Computed density of states near the Fermi level and volume per atom across crystals that contain niobium

The following table gives density of states near the Fermi level and volume per atom for each of 10 crystals that contain niobium, as calculated at the PBE level in Quantum ESPRESSO.

```
crystal            DOS within 0.2 eV of the Fermi level (states/eV per atom)  volume per atom (Å³)
Nb3Al5 (Pmmm)                                                           0.55                  16.4
Ti3NbN4 (I4/mmm)                                                        0.45                   9.9
Nb2W3C2N3 (P-6m2)                                                       0.27                  10.7
Hf3NbN4 (Pm-3m)                                                         0.40                  11.5
Ta2NbN3 (P-62m)                                                         0.04                  10.9
Nb3Sn (Pm-3n)                                                           1.48                  18.8
TiNbRuN3 (P3m1)                                                         0.35                  10.2
NbMo2 (CdI2 type)                                                       0.56                  16.4
NbAu7 (Im-3m)                                                           1.45                  18.0
NbW4 (I4/mmm)                                                           0.35                  16.4
```

Among these crystals, Nb3Sn has the largest volume per atom (18.8 Å³), while Ti3NbN4 has the smallest (9.9 Å³). There is a general tendency for the density of states near the Fermi level to be higher in crystals whose volume per atom is larger. An exception is found in Ta2NbN3 and Ti3NbN4. The volume per atom is 10.9 Å³ for Ta2NbN3 and 9.9 Å³ for Ti3NbN4, so Ta2NbN3 has the larger volume per atom, while its density of states near the Fermi level, 0.04 states/eV per atom, is lower than that of Ti3NbN4, 0.45 states/eV per atom. If the table is split into the 5 crystals that contain nitrogen and the remainder, the mean volume per atom is 10.6 Å³ in the first group and 17.2 Å³ in the second.

With PBE, calculated volumes are usually a little larger than measured volumes, which makes the densities slightly too low.